### Defect formation energy and maximum shift of a host atom of point defects in crystals that contain tin

Listed are 14 point defects in crystals that contain tin with their defect formation energy and maximum shift of a host atom, as calculated with LDA in SIESTA.

| crystal | crystal structure | defect | defect formation energy (eV) | max. shift of a host atom (Å) |
|---|---|---|---|---|
| Mg6SnAs | Amm2 | Mg vacancy (next to 10 Mg and 2 Sn), cell of 31 atoms | 0.4 | 0.92 |
| TaSnS4 | P2/m | Ta vacancy, cell of 23 atoms | 4.9 | 0.75 |
| Sn2TeSeS2 | P3m1 | Se vacancy, cell of 23 atoms | 1.5 | 0.48 |
| Na4SnO3 | Cc | Na vacancy (site 4 of 4), cell of 31 atoms | 2.4 | 0.30 |
| SiSn3O8 | Cmmm | O vacancy (next to 3 Sn), cell of 23 atoms | 4.4 | 0.26 |
| Si3SnO8 | Cmmm | Si vacancy (site 1 of 2), cell of 23 atoms | 13.7 | 0.25 |
| K2SnO3 | Pnma | O vacancy (next to 1 Sn), cell of 23 atoms | 3.0 | 0.24 |
| Si7Sn | P-43m | Sn-on-Si antisite (next to 4 Si), cell of 32 atoms | -0.2 | 0.18 |
| ZrSn3S8 | C2/m | H interstitial, cell of 25 atoms | -0.3 | 0.11 |
| SnBiSbTe4 | R3m | Sn-on-Bi antisite, cell of 28 atoms | -0.1 | 0.11 |
| TiSnSeS3 | P3m1 | S-on-Sn antisite, cell of 24 atoms | 1.9 | 0.11 |
| SnS2 | CdI2 type | S-on-Sn antisite, cell of 27 atoms | 0.6 | 0.11 |
| SnO2 | P4_2/mnm | O vacancy, cell of 23 atoms | 4.4 | 0.09 |
| HfSnO4 | Cmmm | Sn-on-Hf antisite, cell of 24 atoms | 6.3 | 0.02 |

Of the crystals listed, the Mg vacancy in Mg6SnAs has the largest maximum shift of a host atom (0.92 Å) and the Sn-on-Hf antisite in HfSnO4 the smallest maximum shift of a host atom (0.02 Å). The defect formation energy varies without clear regard to the maximum shift of a host atom.